Indium vacancies: calculated outward shift of the neighbours, defect formation energy and maximum shift of a host atom

This table collects our SevenNet-0 results for the outward shift of the neighbours, defect formation energy and maximum shift of a host atom of 14 indium vacancies. We run all calculations in SevenNet.

```json
[
  {"crystal": "Ga2In2AsPN2", "crystal structure": "Pm", "defect": "In vacancy (site 1 of 4), cell of 23 atoms", "mean outward shift of neighbours (Å)": 0.323, "defect formation energy (eV)": 1.6, "max. shift of a host atom (Å)": 0.4},
  {"crystal": "GaInO3", "crystal structure": "P6_3/mmc", "defect": "In vacancy, cell of 29 atoms", "mean outward shift of neighbours (Å)": 0.256, "defect formation energy (eV)": 7.9, "max. shift of a host atom (Å)": 0.3},
  {"crystal": "In4AsP2N", "crystal structure": "R3m", "defect": "In vacancy (next to 1 N), cell of 31 atoms", "mean outward shift of neighbours (Å)": 0.180, "defect formation energy (eV)": 2.3, "max. shift of a host atom (Å)": 0.4},
  {"crystal": "GaIn3O6", "crystal structure": "R3", "defect": "In vacancy (site 1 of 3), cell of 39 atoms", "mean outward shift of neighbours (Å)": 0.179, "defect formation energy (eV)": 7.7, "max. shift of a host atom (Å)": 0.2},
  {"crystal": "Sc3GaIn3N7", "crystal structure": "R3m", "defect": "In vacancy (site 1 of 3), cell of 41 atoms", "mean outward shift of neighbours (Å)": 0.166, "defect formation energy (eV)": 1.2, "max. shift of a host atom (Å)": 0.5},
  {"crystal": "InN", "crystal structure": "rock salt", "defect": "In vacancy, cell of 31 atoms", "mean outward shift of neighbours (Å)": 0.152, "defect formation energy (eV)": -0.3, "max. shift of a host atom (Å)": 0.2},
  {"crystal": "Sc3InN4", "crystal structure": "R-3m", "defect": "In vacancy, cell of 31 atoms", "mean outward shift of neighbours (Å)": 0.116, "defect formation energy (eV)": 2.7, "max. shift of a host atom (Å)": 0.1},
  {"crystal": "In2Ni", "crystal structure": "antifluorite", "defect": "In vacancy, cell of 23 atoms", "mean outward shift of neighbours (Å)": 0.113, "defect formation energy (eV)": 1.1, "max. shift of a host atom (Å)": 0.1},
  {"crystal": "AlInCu2O4", "crystal structure": "R-3m", "defect": "In vacancy, cell of 31 atoms", "mean outward shift of neighbours (Å)": 0.077, "defect formation energy (eV)": 4.8, "max. shift of a host atom (Å)": 0.2},
  {"crystal": "Al2InN3", "crystal structure": "Cm", "defect": "In vacancy (site 1 of 2), cell of 35 atoms", "mean outward shift of neighbours (Å)": 0.044, "defect formation energy (eV)": 5.5, "max. shift of a host atom (Å)": 0.1},
  {"crystal": "AlGaIn2S6", "crystal structure": "R3", "defect": "In vacancy (site 2 of 2), cell of 29 atoms", "mean outward shift of neighbours (Å)": -0.001, "defect formation energy (eV)": 3.2, "max. shift of a host atom (Å)": 0.7},
  {"crystal": "In4SbAs2P", "crystal structure": "P3m1", "defect": "In vacancy (next to 3 As and 1 Sb), cell of 31 atoms", "mean outward shift of neighbours (Å)": -0.245, "defect formation energy (eV)": 1.5, "max. shift of a host atom (Å)": 0.3},
  {"crystal": "In3AsP2", "crystal structure": "I-4m2", "defect": "In vacancy (next to 4 P), cell of 29 atoms", "mean outward shift of neighbours (Å)": -0.289, "defect formation energy (eV)": 2.6, "max. shift of a host atom (Å)": 0.3},
  {"crystal": "AlIn4Sb3As2", "crystal structure": "R3m", "defect": "In vacancy (site 3 of 4), cell of 29 atoms", "mean outward shift of neighbours (Å)": -0.397, "defect formation energy (eV)": 1.1, "max. shift of a host atom (Å)": 0.4}
]
```

The In vacancy in AlIn4Sb3As2 gives the smallest outward shift of the neighbours we find in this table, -0.397 Å, while the In vacancy in Ga2In2AsPN2 gives the largest outward shift of the neighbours, 0.323 Å. No clear tendency connects defect formation energy and outward shift of the neighbours in the table.

The defects carry no charge, and the energies assume exchange of atoms with the pure elements.